# Crystals that contain nitrogen compared by formation energy and mean nearest-neighbour distance

This table holds formation energy and mean nearest-neighbour distance for 8 crystals that contain nitrogen. The values come from r2SCAN calculations run in VASP 6.6.1. Keep in mind that these calculations say nothing about whether every crystal here can actually be made. Some exist only on paper.

| crystal | structure | formation energy (eV/atom) | mean nearest-neighbour distance (Å) |
|---|---|---|---|
| InCuNF | P3m1 | −0.62 | 2.02 |
| Nb4N5 | I4/m | −1.28 | 2.11 |
| ZrHfNb4C2N4 | C2/m | −1.28 | 2.20 |
| Hf4Ta2CN5 | P-3m1 | −1.56 | 2.22 |
| Ta5NbN6 | Pmm2 | −1.36 | 2.22 |
| ZrHfNb2N4 | Pmm2 | −1.62 | 2.23 |
| Al5AsP3N | R3m | −0.67 | 2.23 |
| In4SbPN2 | Cm | 0.10 | 2.30 |

Of all entries, In4SbPN2 has the highest formation energy (0.10 eV/atom) and ZrHfNb2N4 the lowest formation energy (−1.62 eV/atom). In this table, the mean nearest-neighbour distance and the formation energy are not related in any clear way.